The table lists the mean nearest-neighbour distance and work function of 16 films with (11-20) faces, calculated with PBEsol in the unnamed code.

```json
[
  {"crystal": "ThPb(11-20)", "crystal structure": "R-3m", "film": "3.5 Å", "mean nearest-neighbour distance (Å)": 3.23, "work function (eV)": 3.388},
  {"crystal": "CoCuSn2(11-20)", "crystal structure": "P-3m1", "film": "6.0 Å", "mean nearest-neighbour distance (Å)": 2.52, "work function (eV)": 4.451},
  {"crystal": "Al3Ga3Cu3Ir(11-20)", "crystal structure": "–", "film": "8 Å, Ga at the surface", "mean nearest-neighbour distance (Å)": 2.45, "work function (eV)": 4.695},
  {"crystal": "CoCu2Ag(11-20)", "crystal structure": "P-6m2", "film": "3.9 Å", "mean nearest-neighbour distance (Å)": 2.43, "work function (eV)": 4.532},
  {"crystal": "Ti2SeS(11-20)", "crystal structure": "P-6m2", "film": "11.5 Å", "mean nearest-neighbour distance (Å)": 2.42, "work function (eV)": 3.806},
  {"crystal": "TaWMoP3(11-20)", "crystal structure": "P3m1", "film": "9.7 Å", "mean nearest-neighbour distance (Å)": 2.42, "work function (eV)": 4.471},
  {"crystal": "Ti2Al3Co3(11-20)", "crystal structure": "R3m", "film": "4.1 Å", "mean nearest-neighbour distance (Å)": 2.41, "work function (eV)": 3.940},
  {"crystal": "CeYAsN(11-20)", "crystal structure": "–", "film": "8 Å, Y at the surface", "mean nearest-neighbour distance (Å)": 2.38, "work function (eV)": 3.059},
  {"crystal": "TiWPC(11-20)", "crystal structure": "R3m", "film": "7.8 Å", "mean nearest-neighbour distance (Å)": 2.16, "work function (eV)": 4.387},
  {"crystal": "Ti2CS(11-20)", "crystal structure": "P6_3/mmc", "film": "4.7 Å", "mean nearest-neighbour distance (Å)": 2.15, "work function (eV)": 3.889},
  {"crystal": "ZrWC2(11-20)", "crystal structure": "P-6m2", "film": "7.6 Å", "mean nearest-neighbour distance (Å)": 2.11, "work function (eV)": 3.447},
  {"crystal": "TiWC2(11-20)", "crystal structure": "R-3m", "film": "7.6 Å", "mean nearest-neighbour distance (Å)": 2.08, "work function (eV)": 4.203},
  {"crystal": "ScGaIn2N4(11-20)", "crystal structure": "R-3m", "film": "6.4 Å", "mean nearest-neighbour distance (Å)": 2.06, "work function (eV)": 4.684},
  {"crystal": "V2C(11-20)", "crystal structure": "CdI2 type", "film": "4.3 Å", "mean nearest-neighbour distance (Å)": 1.95, "work function (eV)": 3.927},
  {"crystal": "WSiC2(11-20)", "crystal structure": "P6_3mc", "film": "7.7 Å", "mean nearest-neighbour distance (Å)": 1.89, "work function (eV)": 4.712},
  {"crystal": "InBSbN(11-20)", "crystal structure": "R3m", "film": "7.2 Å", "mean nearest-neighbour distance (Å)": 1.83, "work function (eV)": 4.453}
]
```

Between the mean nearest-neighbour distance and the work function there is no clear relation in this data. In the table, ThPb(11-20) has the largest mean nearest-neighbour distance, at 3.23 Å, and InBSbN(11-20) has the smallest mean nearest-neighbour distance, at 1.83 Å.